We calculated the Debye temperature, formation energy and Young's modulus of 14 crystals that contain niobium with PET-OMat-S, using UPET, and collected the results in the table below. Unlike the other columns, the mean atomic mass needs no calculation. The formula gives it.

| crystal | elastic Debye temperature (K) | mean atomic mass (u) | formation energy (eV/atom) | Young's modulus (GPa) |
|---|---|---|---|---|
| Ta3NbW4 (Pmmm) | 267.2 | 171.4 | −0.06 | 191.06 |
| Ta3Nb4W2Mo (Amm2) | 244.0 | 137.8 | −0.04 | 128.86 |
| NbGaPt (half-Heusler) | 293.7 | 119.2 | −0.59 | 153.97 |
| Nb2NiPt (Pmm2) | 319.5 | 109.9 | −0.37 | 179.86 |
| NbW2Si3Ge3 (I4mm) | 497.4 | 84.7 | −0.18 | 313.84 |
| NbAl2Ru3 (P-3m1) | 471.4 | 75.0 | −0.63 | 266.35 |
| HfNbRuN3 (P3m1) | 485.4 | 69.1 | −0.75 | 289.98 |
| TaNb5N6 (P-62m) | 653.3 | 60.8 | −1.08 | 449.98 |
| ZrNb3Si4 (Pm) | 530.1 | 60.3 | −0.66 | 255.66 |
| TiNb4N5 (C2/m) | 600.3 | 49.0 | −1.11 | 313.06 |
| TiNbSi4 (Amm2) | 580.9 | 42.2 | −0.50 | 219.99 |
| Ti2NbMoC4 (R3m) | 766.8 | 41.6 | −0.58 | 423.07 |
| Ti2NbN3 (P-3m1) | 699.2 | 38.4 | −1.50 | 335.53 |
| Ti2NbC2N (I4mm) | 795.3 | 37.8 | −1.06 | 412.76 |

The Young's modulus is highest for TaNb5N6 (449.98 GPa) and lowest for Ta3Nb4W2Mo (128.86 GPa). There is a clear tendency here. Where the Debye temperature is higher, the Young's modulus is usually higher too. TiNbSi4 and HfNbRuN3 run the other way. The Debye temperature of TiNbSi4, at 580.9 K, is higher than the 485.4 K of HfNbRuN3, yet the Young's modulus of TiNbSi4 is lower, at 219.99 GPa against 289.98 GPa. Crystals that contain nitrogen (5 of them) average 360.26 GPa in Young's modulus, against 236.96 GPa for the remainder.